Below you'll find the volume per atom and density of 9 crystals that contain aluminium. Everything was calculated in the chgnet package at the CHGNet 0.3.0 level. The mean atomic mass follows directly from the chemical formula, so no calculation was needed for it.

\begin{tabular}{lrrrr}
\hline
crystal & structure & volume per atom (Å³) & density (g/cm³) & mean atomic mass (u) \\
\hline
AlCuTe2 & I-42d & 27.957 & 5.1 & 86 \\
AlSb & wurtzite & 29.965 & 4.1 & 74 \\
SrAl2Se4 & Cccm & 27.307 & 4.0 & 65 \\
TaAl5 & P6\_322 & 16.158 & 5.4 & 53 \\
TiAlNi4 & F-43m & 12.161 & 7.0 & 52 \\
AlCu & P-1 & 14.002 & 5.4 & 45 \\
AlCu & R-3m & 13.988 & 5.4 & 45 \\
NbAlO4 & P-42\_1m & 11.104 & 4.6 & 31 \\
Al2S3 & R-3c & 17.399 & 2.9 & 30 \\
\hline
\end{tabular}

In most cases, a crystal with a larger volume per atom also has a higher mean atomic mass. It doesn't hold for Al2S3 compared with TiAlNi4. Its volume per atom is larger (17.399 Å³ against 12.161 Å³), yet its mean atomic mass, at 30 u, is lower than that of TiAlNi4, at 52 u. The largest volume per atom in the table belongs to AlSb, at 29.965 Å³, and the smallest to NbAlO4, at 11.104 Å³.